Longitudinal speed of sound and shear modulus across crystals of four elements

We calculated the longitudinal speed of sound and shear modulus for 16 crystals of four elements, using PET-OMat-S in UPET 0.3.1, and collected the results in the table that follows. The mean atomic mass column is different from the others, since it comes straight from the formula rather than from any calculation.

| crystal | longitudinal speed of sound (km/s) | mean atomic mass (u) | shear modulus (GPa) |
|---|---|---|---|
| K4NaAgCl6 (Cmmm) | 3.561 | 41.7 | 9.22 |
| ZnCdW2Se8 (P2) | 3.188 | 98.1 | 19.09 |
| MgPb2Te2Se (I4/mmm) | 3.017 | 128.8 | 21.00 |
| NiPdBiSb (P3m1) | 3.547 | 124.0 | 27.58 |
| Zn2GeSnAs4 (Aem2) | 4.231 | 77.7 | 29.56 |
| Al3GaIn4As8 (I-4m2) | 4.515 | 75.6 | 30.81 |
| Al8AgAu4Pt3 (P1) | 3.932 | 106.1 | 37.17 |
| ZrTiMo2O8 (C222) | 6.793 | 38.2 | 40.75 |
| CoNi2IrSi8 (C2/m) | 6.033 | 49.4 | 41.24 |
| Ga5AsP3N (Imm2) | 5.745 | 53.0 | 51.63 |
| Hf2Ni8AsP3 (Amm2) | 5.548 | 71.0 | 76.64 |
| YTa3Mn3Ge6 (P6mm) | 4.968 | 94.8 | 79.71 |
| ZrHfTi2Si4 (P-1) | 6.614 | 59.7 | 91.09 |
| CoNiCuIr (Pmm2) | 4.968 | 93.3 | 97.15 |
| HfVMoC2 (R3m) | 6.258 | 69.9 | 116.36 |
| Ta3Nb3C4N2 (C2) | 6.740 | 74.8 | 144.63 |

The shear modulus and the longitudinal speed of sound go the same way on the whole, in that the higher the one, the higher the other, as a rule rather than without fail. Compare CoNiCuIr with ZrTiMo2O8. The shear modulus is higher for CoNiCuIr (97.15 GPa against 40.75 GPa), but the longitudinal speed of sound of CoNiCuIr is lower (4.968 km/s against 6.793 km/s). The 3 crystals that contain hafnium have a mean longitudinal speed of sound of 6.140 km/s, while the others average 4.711 km/s.